The table lists the longitudinal speed of sound and linear thermal expansion coefficient at 300 K of 7 crystals of space group P-43m, calculated with PBEsol in Quantum ESPRESSO.

```
crystal   longitudinal speed of sound (km/s)  linear thermal expansion at 300 K (×10⁻⁶/K)
Si7Ge                                   7.89                                         2.84
Zn3HgTe4                                3.46                                         7.54
Si3C5                                  12.86                                         2.50
Cu3AgI4                                 3.20                                        12.44
Al3BP4                                  8.45                                         3.45
InB3N4                                  9.51                                         4.71
SiGe7                                   5.29                                         5.72
```

Across the table, a higher longitudinal speed of sound generally occurs with a smaller linear thermal expansion coefficient at 300 K. Compared with Si7Ge, InB3N4 has a higher longitudinal speed of sound (9.51 km/s versus 7.89 km/s) and yet a larger linear thermal expansion coefficient at 300 K (4.71 ×10⁻⁶/K versus 2.84 ×10⁻⁶/K). Values of longitudinal speed of sound range from 3.20 km/s for Cu3AgI4 to 12.86 km/s for Si3C5.